For 10 crystals of space group Pnma I computed the minimum direct gap and formation energy with r2SCAN in GPAW 26.7.0. The table gives the results.

```
crystal	minimum direct gap (eV)	formation energy (eV/atom)
Al2SiO5	6.22	-3.1473
CaCO3	5.48	-2.4273
ZrO2	4.87	-3.5557
HfO2	3.95	-3.6869
CsPbBr3	3.37	-1.6207
Y2O3	3.31	-3.7990
CaInBr3	3.21	-1.8061
Cs2Se	2.43	-1.2837
FeB2	0.77	-0.1116
CuAgS	0.68	-0.1849
```

The minimum direct gap ranges from 0.68 eV for CuAgS to 6.22 eV for Al2SiO5. Crystals with a higher formation energy mostly have a smaller minimum direct gap. Compared with Y2O3, CaCO3 has a higher formation energy (-2.4273 eV/atom against -3.7990 eV/atom) and still a minimum direct gap that is larger (5.48 eV against 3.31 eV). Al2SiO5 and HfO2 are a further exception: Al2SiO5 has the higher formation energy (-3.1473 eV/atom against -3.6869 eV/atom), yet its minimum direct gap is larger than that of HfO2 (6.22 eV against 3.95 eV). The 5 crystals that contain oxygen have a mean minimum direct gap of 4.77 eV, the others one of 2.09 eV.